# Crystals that contain sulfur and their calculated band gaps

The following table presents calculated values of the band gaps for 12 crystals that contain sulfur. The calculations were performed in VASP with G0W0@PBEsol. The calculations were performed on crystal structures that had first been relaxed with LDA. The column for the mean atomic mass is derived from the formula of each crystal rather than from the calculations.

```
crystal    structure  band gap (eV)  mean atomic mass (u)
SiGeSe2S2         C2            2.7                 53.80
Al2CS            R3m            1.6                 24.51
Li3PS4         I-42m            4.4                 22.50
Li3PSe2S2       Fmm2            3.8                 34.23
K2PtS2          Immm            2.6                 67.48
NbIrS         Pmn2_1            0.7                105.73
K2PtSeS         Pmmm            2.3                 76.86
MgZnSeS         P3m1            3.2                 50.18
IrSbS         Pmn2_1            1.1                115.35
MgHgS2           R3m            1.6                 72.25
ZrHf2TiS8      P-42m            1.2                 62.71
AlGa2InS6         R3            2.0                 47.36
```

Among these crystals, the band gap is largest for Li3PS4 (4.4 eV) and smallest for NbIrS (0.7 eV). As a general tendency, rather than a rule, the crystals with a larger band gap are those with a lower mean atomic mass. SiGeSe2S2 departs from this tendency: its band gap is larger than that of Al2CS (2.7 eV against 1.6 eV), yet its mean atomic mass is higher (53.80 u against 24.51 u).